Computed elastic constant C13, minimum optical phonon frequency and formation energy in crystals that contain copper

The values in this table were calculated, not taken from elsewhere: elastic constant C13, minimum optical phonon frequency and formation energy for 9 crystals that contain copper, from PET-OMAD-S runs in UPET.

| crystal | C13 (GPa) | min. optical phonon at Γ (cm⁻¹) | formation energy (eV/atom) |
|---|---|---|---|
| TaNbCu6Se8 (P-42m) | 17 | 36.13 | -0.485 |
| CuSnP2 (I-42d) | 73 | 66.32 | -0.010 |
| TiCu (P3m1) | 108 | 87.35 | 0.057 |
| Al4CuAg (P4/mmm) | 71 | 65.23 | 0.079 |
| Al3CuTe2S3 (P-62m) | 31 | -53.29 | -0.397 |
| CuRh2N2Cl2 (R3m) | 83 | 82.66 | 0.097 |
| CuGe4Te2Se3 (R3m) | 40 | 24.38 | -0.141 |
| CuIr (WC type) | 148 | 115.08 | 0.100 |
| Cs2CuAsBr6 (P4/mmm) | 18 | 38.04 | -1.058 |

Of all the crystals in the table, CuIr came out with the highest minimum optical phonon frequency, 115.08 cm⁻¹, while Al3CuTe2S3 came out with the lowest minimum optical phonon frequency, -53.29 cm⁻¹. There was a general tendency for a higher elastic constant C13 to go with a higher minimum optical phonon frequency. This did not hold for Al3CuTe2S3 compared with TaNbCu6Se8. With a higher elastic constant C13 of 31 GPa against 17 GPa, Al3CuTe2S3 still had a lower minimum optical phonon frequency, -53.29 cm⁻¹ against 36.13 cm⁻¹.

The table of phonon frequencies used negative values to mark imaginary frequencies. A structure with one of these was not stable as it stood.